### Tabulated mean nearest-neighbour distance and density for crystals of three elements

Here we turn to 12 crystals of three elements. Their mean nearest-neighbour distance and density, as listed in the table, come from calculations with PET-MAD-S 1.6 performed in UPET 0.3.1. Only the mean atomic mass is independent of the calculations. It is obtained from the formula of each crystal.

```
crystal           structure  mean nearest-neighbour distance (Å)  density (g/cm³)  mean atomic mass (u)
HgCdTe2               P-4m2                               2.8390            6.673                   142
Hg3Pb2Se5             I-4m2                               2.7681            7.019                   141
Hf2AlNi2             P4/mbm                               2.5756           10.542                   100
Y3TlC                 Pm-3m                               2.6548            6.805                    97
ZnCdSe2              Pmn2_1                               2.4985            5.447                    84
ZrHf3O8               P-42m                               2.0595            9.362                    63
Mg3TeSe2               P3m1                               2.6122            3.459                    60
NbWO4                  Cmmm                               1.9871            8.303                    57
WMoO6                P42_12                               1.8030            5.712                    47
SrMoO3     cubic perovskite                               2.1497            6.143                    46
TaPO5                P4/nmm                               1.6088            5.832                    42
Na3V6N11               P4bm                               1.9053            3.094                    26
```

Crystals with a larger mean nearest-neighbour distance tend to have a higher mean atomic mass as well. Counter to this trend, the mean nearest-neighbour distance of Mg3TeSe2 (2.6122 Å) is larger than that of ZnCdSe2 (2.4985 Å), and yet the mean atomic mass of Mg3TeSe2 (60 u) is lower than that of ZnCdSe2 (84 u). Of the crystals listed, HgCdTe2 has the largest mean nearest-neighbour distance, at 2.8390 Å, and TaPO5 the smallest, at 1.6088 Å.